Calculated with PET-MAD-S 1.6 in UPET, the formation energy, maximum zone-centre phonon frequency without LO shift and elastic constant C33 of 15 crystals of space group R-3m are listed here. Mean atomic mass needs no calculation and is derived from the formula.

```json
[
  {"crystal": "Al2CS", "formation energy (eV/atom)": -0.516, "max. phonon at Γ, no LO shift (cm⁻¹)": 566.0, "mean atomic mass (u)": 24.51, "C33 (GPa)": 378},
  {"crystal": "Mg6As3P", "formation energy (eV/atom)": -0.620, "max. phonon at Γ, no LO shift (cm⁻¹)": 374.1, "mean atomic mass (u)": 40.16, "C33 (GPa)": 117},
  {"crystal": "Ga2CS", "formation energy (eV/atom)": 0.191, "max. phonon at Γ, no LO shift (cm⁻¹)": 478.7, "mean atomic mass (u)": 45.88, "C33 (GPa)": 309},
  {"crystal": "Li3AgSe2", "formation energy (eV/atom)": -0.882, "max. phonon at Γ, no LO shift (cm⁻¹)": 427.9, "mean atomic mass (u)": 47.77, "C33 (GPa)": 78},
  {"crystal": "NaAgCl2", "formation energy (eV/atom)": -1.375, "max. phonon at Γ, no LO shift (cm⁻¹)": 185.0, "mean atomic mass (u)": 50.44, "C33 (GPa)": 49},
  {"crystal": "Ca4GaSb", "formation energy (eV/atom)": -0.711, "max. phonon at Γ, no LO shift (cm⁻¹)": 182.0, "mean atomic mass (u)": 58.63, "C33 (GPa)": 51},
  {"crystal": "LiSbSe2", "formation energy (eV/atom)": -0.700, "max. phonon at Γ, no LO shift (cm⁻¹)": 244.6, "mean atomic mass (u)": 71.66, "C33 (GPa)": 62},
  {"crystal": "K4CdSb2", "formation energy (eV/atom)": -0.574, "max. phonon at Γ, no LO shift (cm⁻¹)": 220.3, "mean atomic mass (u)": 73.19, "C33 (GPa)": 32},
  {"crystal": "HfZn2AuPd4", "formation energy (eV/atom)": -0.539, "max. phonon at Γ, no LO shift (cm⁻¹)": 162.0, "mean atomic mass (u)": 116.49, "C33 (GPa)": 198},
  {"crystal": "CdPbSe2", "formation energy (eV/atom)": -0.671, "max. phonon at Γ, no LO shift (cm⁻¹)": 155.6, "mean atomic mass (u)": 119.39, "C33 (GPa)": 86},
  {"crystal": "MgPb3Se4", "formation energy (eV/atom)": -0.852, "max. phonon at Γ, no LO shift (cm⁻¹)": 242.3, "mean atomic mass (u)": 120.22, "C33 (GPa)": 81},
  {"crystal": "W2Mo5", "formation energy (eV/atom)": -0.001, "max. phonon at Γ, no LO shift (cm⁻¹)": 202.3, "mean atomic mass (u)": 121.06, "C33 (GPa)": 332},
  {"crystal": "CuAuSn", "formation energy (eV/atom)": 0.020, "max. phonon at Γ, no LO shift (cm⁻¹)": 191.7, "mean atomic mass (u)": 126.41, "C33 (GPa)": 131},
  {"crystal": "Pd3Pb2As", "formation energy (eV/atom)": -0.261, "max. phonon at Γ, no LO shift (cm⁻¹)": 185.1, "mean atomic mass (u)": 134.76, "C33 (GPa)": 181},
  {"crystal": "SnPb6Te7", "formation energy (eV/atom)": -0.492, "max. phonon at Γ, no LO shift (cm⁻¹)": 124.1, "mean atomic mass (u)": 161.08, "C33 (GPa)": 52}
]
```

Crystals with a higher elastic constant C33 mostly have a higher formation energy as well. An exception is Li3AgSe2. Its elastic constant C33, 78 GPa, is higher than that of K4CdSb2, 32 GPa, but its formation energy, −0.882 eV/atom, is lower than the −0.574 eV/atom of K4CdSb2.

Of all entries, Al2CS has the highest elastic constant C33 (378 GPa) and K4CdSb2 the lowest (32 GPa). For the 3 crystals that contain antimony, the elastic constant C33 averages 48 GPa. The remaining crystals average 166 GPa.